### Table of formation energy, mean nearest-neighbour distance and density for crystals of four elements

The following table contains calculated formation energy, mean nearest-neighbour distance and density for 12 crystals of four elements. The calculations were done with SevenNet-0 in SevenNet 0.13.0. Unlike the other columns, the mean atomic mass was not calculated but obtained from the formula.

```
crystal,structure,formation energy (eV/atom),mean atomic mass (u),mean nearest-neighbour distance (Å),density (g/cm³)
Y2AlInO6,R3,-2.8897,41.6,2.0357,5.528
Ba2SrTi3O9,Cm,-3.1501,43.3,2.0574,5.472
RuGePb2O6,I4/m,-1.1516,68.4,2.0805,9.266
RbLiNb2O6,R32,-2.3576,37.4,2.1347,4.798
SrRu2SnO6,Fm-3m,-1.3110,50.4,2.1504,6.685
KHf2AlO6,P4/mmm,-2.5017,51.9,2.1766,6.439
Sr2LaNbO6,P4/mmm,-2.7315,50.3,2.2731,5.101
ZnAlFe2Co4,P4/mmm,-0.1721,55.0,2.4779,7.777
ZrHfTi2Si8,Cm,-0.6004,49.2,2.5449,5.226
Zn2Hg2Te3Se,Pm,-0.3504,124.2,2.6471,6.535
Sr2Ca2Bi2O,Imm2,-1.5026,98.5,2.8321,5.423
Sn4PbTe4S,R3m,-0.3567,122.5,3.1175,6.410
```

There is a general tendency for the formation energy to be higher when the mean atomic mass is higher. The tendency does not hold for KHf2AlO6 and ZrHfTi2Si8. The mean atomic mass of KHf2AlO6 is higher (51.9 u, against 49.2 u for ZrHfTi2Si8). Its formation energy is lower (-2.5017 eV/atom, against -0.6004 eV/atom).

Another exception concerns Ba2SrTi3O9 and RbLiNb2O6. Although the mean atomic mass of Ba2SrTi3O9 is higher (43.3 u compared with 37.4 u), its formation energy (-3.1501 eV/atom) is lower than that of RbLiNb2O6 (-2.3576 eV/atom). Averaged over the 8 crystals that contain oxygen, the formation energy is -2.1995 eV/atom. For the remaining crystals, the mean is -0.3699 eV/atom. ZnAlFe2Co4 has the highest formation energy in the table, at -0.1721 eV/atom, while the lowest formation energy, -3.1501 eV/atom, belongs to Ba2SrTi3O9.